Listed: mean nearest-neighbour distance and minimum optical phonon frequency of 10 crystals of two elements, computed with N12 in VASP. The mean atomic mass column is fixed by composition and is not a result of the calculations.

```json
[
  {"crystal": "VO2", "structure": "rutile", "mean nearest-neighbour distance (Å)": 1.898, "mean atomic mass (u)": 27.6, "min. optical phonon at Γ (cm⁻¹)": -280.7},
  {"crystal": "CaS2", "structure": "Immm", "mean nearest-neighbour distance (Å)": 2.344, "mean atomic mass (u)": 34.7, "min. optical phonon at Γ (cm⁻¹)": 140.4},
  {"crystal": "SrS2", "structure": "Immm", "mean nearest-neighbour distance (Å)": 2.395, "mean atomic mass (u)": 50.6, "min. optical phonon at Γ (cm⁻¹)": 115.8},
  {"crystal": "BaS2", "structure": "Immm", "mean nearest-neighbour distance (Å)": 2.441, "mean atomic mass (u)": 67.2, "min. optical phonon at Γ (cm⁻¹)": 97.8},
  {"crystal": "NbAs", "structure": "I4_1md", "mean nearest-neighbour distance (Å)": 2.579, "mean atomic mass (u)": 83.9, "min. optical phonon at Γ (cm⁻¹)": 153.1},
  {"crystal": "Cu3Pd", "structure": "I4/mmm", "mean nearest-neighbour distance (Å)": 2.593, "mean atomic mass (u)": 74.3, "min. optical phonon at Γ (cm⁻¹)": 136.7},
  {"crystal": "K2O", "structure": "rutile", "mean nearest-neighbour distance (Å)": 2.634, "mean atomic mass (u)": 31.4, "min. optical phonon at Γ (cm⁻¹)": 16.1},
  {"crystal": "Ta2Mo3", "structure": "I4/mmm", "mean nearest-neighbour distance (Å)": 2.731, "mean atomic mass (u)": 129.9, "min. optical phonon at Γ (cm⁻¹)": 82.5},
  {"crystal": "Nb2Mo3", "structure": "I4/mmm", "mean nearest-neighbour distance (Å)": 2.734, "mean atomic mass (u)": 94.7, "min. optical phonon at Γ (cm⁻¹)": 100.2},
  {"crystal": "Au3Pd", "structure": "I4/mmm", "mean nearest-neighbour distance (Å)": 2.852, "mean atomic mass (u)": 174.3, "min. optical phonon at Γ (cm⁻¹)": 91.2}
]
```

The highest minimum optical phonon frequency is found for NbAs (153.1 cm⁻¹), the lowest for VO2 (-280.7 cm⁻¹). Knowing the mean atomic mass of a crystal here says little about its minimum optical phonon frequency. Down one group of the periodic table, with all else fixed, the minimum optical phonon frequency decreases steadily: CaS2 140.4 cm⁻¹, SrS2 115.8 cm⁻¹, BaS2 97.8 cm⁻¹. Any frequency given as negative is imaginary. The presence of such a mode indicates that the structure is unstable in this form.